Crystals of space group Pmmm: Fermi velocity, mean nearest-neighbour distance and density of states near the Fermi level

Listed here are 17 crystals of space group Pmmm with their Fermi velocity, mean nearest-neighbour distance and density of states near the Fermi level, as calculated with LDA in VASP 6.6.1.

\begin{tabular}{lrrr}
\hline
crystal & mean Fermi velocity (×10⁵ m/s) & mean nearest-neighbour distance (Å) & DOS within 0.2 eV of the Fermi level (states/eV per atom) \\
\hline
GaCdCu & 10.602 & 2.5294 & 0.307 \\
AlCuAgPt & 7.030 & 2.6176 & 0.365 \\
ZrHfSi2 & 4.379 & 2.7071 & 0.429 \\
HfTaSi2 & 5.953 & 2.6250 & 0.504 \\
TiMoSi2 & 5.013 & 2.5356 & 0.519 \\
Ti2SiGe & 3.899 & 2.6009 & 0.578 \\
VWSi2 & 5.205 & 2.4931 & 0.659 \\
VMoSi2 & 4.897 & 2.4855 & 0.691 \\
HfVSi2 & 3.900 & 2.6131 & 0.713 \\
IrRuWMo & 6.280 & 2.7249 & 0.755 \\
TaCoAgRu & 2.635 & 2.6244 & 0.760 \\
TaAlCoRu & 2.895 & 2.5755 & 0.801 \\
TaCoRhRu & 3.958 & 2.6389 & 0.894 \\
NbCoRuMo & 4.633 & 2.6486 & 1.039 \\
FeNi3 & 2.593 & 2.4203 & 1.094 \\
Ni3Au & 2.008 & 2.4305 & 1.517 \\
Fe2CoNi & 2.023 & 2.3868 & 1.631 \\
\hline
\end{tabular}

No crystal here exceeds the density of states near the Fermi level of Fe2CoNi, which is 1.631 states/eV per atom, and none falls below that of GaCdCu, which is 0.307 states/eV per atom. On the whole, the Fermi velocity is lower where the density of states near the Fermi level is higher. IrRuWMo has a higher density of states near the Fermi level than ZrHfSi2 (0.755 states/eV per atom against 0.429 states/eV per atom), yet its Fermi velocity is higher: 6.280 ×10⁵ m/s against 4.379 ×10⁵ m/s. Compare IrRuWMo and TaCoAgRu: similar density of states near the Fermi level, 0.755 states/eV per atom and 0.760 states/eV per atom, but distinctly different Fermi velocity, 6.280 ×10⁵ m/s and 2.635 ×10⁵ m/s.